Here we collect calculated values of the net spin moment per atom and density for 17 crystals of space group Pmm2. Every value comes from PBE calculations run in VASP.

```
crystal	net moment per atom (μB)	density (g/cm³)
Co2NiIr	1.1	12.8
TaFePb2O6	0.4	9.3
ZrVN2	0.2	6.7
Fe3CoAg4Pt4	1.1	13.1
FeCo3	1.8	8.7
Fe2Co3Ni2Pd	1.5	9.1
Ag2PtIr	0.0	15.5
MnCoNi3Pd3	1.1	9.7
Co5Rh	1.5	9.5
Al4Co2WMo	0.1	7.5
Mn2Ni6Pd3Pt	1.0	10.4
CoAg2Sn	0.4	9.3
MnFe2CoNi8	1.3	8.6
TaVC2	0.3	10.0
FeNi2Rh	1.2	9.5
CoRh2Ir	0.7	13.9
NbFePb2O6	0.5	7.4
```

For the net spin moment per atom, the extremes are FeCo3 (1.8 μB) and Ag2PtIr (0.0 μB), the former being the largest and the latter the smallest. The density and the net spin moment per atom show no obvious connection across these crystals. The 6 crystals that contain nickel have a mean net spin moment per atom of 1.2 μB, the others a mean of 0.6 μB.

Densities from PBE are usually slightly too low, because the volumes it gives are slightly larger than measured.